The table lists the shear modulus, bulk modulus, density and mean nearest-neighbour distance of 11 crystals of four elements, which we calculate with PET-OMat-S in UPET.

```
crystal       structure  shear modulus (GPa)  bulk modulus (GPa)  density (g/cm³)  mean nearest-neighbour distance (Å)
In2CuAuSn4        P-3m1                   10                  32              7.6                               2.8261
NiCu2Ag3Sn2        Amm2                   24                  89              9.3                               2.7379
Zr3Ta3NiGe2       P-62m                   71                 154             10.4                               2.6926
MnFeCo3Pt3         R-3m                   94                 161             13.6                               2.6480
Ga5In2Sb5As2         Cm                   26                  43              5.3                               2.6282
NiCuIrMo           Pmmm                   73                 240             12.9                               2.6226
Cd4Hg2SeS5         P3m1                   17                  50              5.6                               2.5852
Al4Sb2AsP            P1                   34                  60              3.7                               2.4918
InBAsP           Pmn2_1                   51                  82              5.0                               2.1414
LiV2AgO4           P2/m                   25                 121              4.7                               1.9816
ScAl2BiO6            R3                   89                 159              6.3                               1.9713
```

NiCuIrMo has the highest bulk modulus in the table (240 GPa), and In2CuAuSn4 has the lowest bulk modulus (32 GPa). Crystals with a higher bulk modulus tend to have a higher shear modulus as well, although the trend is not strict. The tendency does not hold for NiCu2Ag3Sn2 and Ga5In2Sb5As2. With a bulk modulus of 89 GPa, NiCu2Ag3Sn2 exceeds Ga5In2Sb5As2 (43 GPa) in this respect, but its shear modulus of 24 GPa is lower than that of Ga5In2Sb5As2, which is 26 GPa. Separating the 3 crystals that contain indium from the rest gives mean values of bulk modulus of 52 GPa and 129 GPa, respectively.